Below are the band gaps of 10 crystals that contain strontium, as calculated using PBEsol in SIESTA. Structural relaxation was carried out separately, with r2SCAN, prior to these calculations. Mean atomic mass is included for reference. It is set by the formula and is not a calculated quantity.

```
crystal	structure	band gap (eV)	mean atomic mass (u)
SrB6	Pm-3m	0.00	21.8
Sr2TiO4	I4/mmm	1.95	41.0
Sr2ZrO4	I4/mmm	3.08	47.2
BaSr3Zr2O8	Amm2	3.07	50.8
Sr2GePbO6	Fm-3m	0.00	55.1
Sr3Cd2O5	Immm	0.00	56.8
Sr2HfSnO6	Fm-3m	3.89	56.8
Sr3Ta2O8	R-3m	4.07	57.9
Sr2AlGaGe2	Pmm2	0.00	69.5
SrInSn	P6_3/mmc	0.00	107.0
```

Although the mean atomic mass of Sr3Cd2O5 (56.8 u) is close to that of Sr3Ta2O8 (57.9 u), their band gaps differ markedly: 0.00 eV against 4.07 eV. For this set of crystals, knowing the mean atomic mass gives little guide to the band gap. The 7 crystals that contain oxygen have a mean band gap of 2.29 eV, against 0.00 eV for the remainder.